Table: minimum direct gap and density of crystals of space group P4/mmm

Calculations with r2SCAN in VASP gave the minimum direct gap and density listed here. The table holds 12 crystals of space group P4/mmm.

| crystal | minimum direct gap (eV) | density (g/cm³) |
|---|---|---|
| BaSrZrHfO6 | 4.17 | 6.83 |
| Al5GaN6 | 3.97 | 4.74 |
| NaAgCl2 | 3.93 | 3.91 |
| La2MgGeO6 | 3.55 | 6.74 |
| NaYSn2O6 | 3.27 | 5.76 |
| Lu2MgTiO6 | 2.99 | 7.78 |
| KScSn2O6 | 2.78 | 5.42 |
| Sr3Hf2TiO9 | 2.62 | 6.78 |
| ZrTi2Ge3O9 | 1.60 | 4.91 |
| MgTiAl2O6 | 1.10 | 3.98 |
| YSc2N3 | 0.37 | 4.84 |
| LuAl2InO6 | 0.34 | 7.45 |

The highest density in the table belongs to Lu2MgTiO6. The lowest belongs to NaAgCl2. In this table, density and minimum direct gap show no clear relation. Group the crystals. 9 of them contain oxygen, with a mean density of 6.18 g/cm³. The others give a mean of 4.50 g/cm³.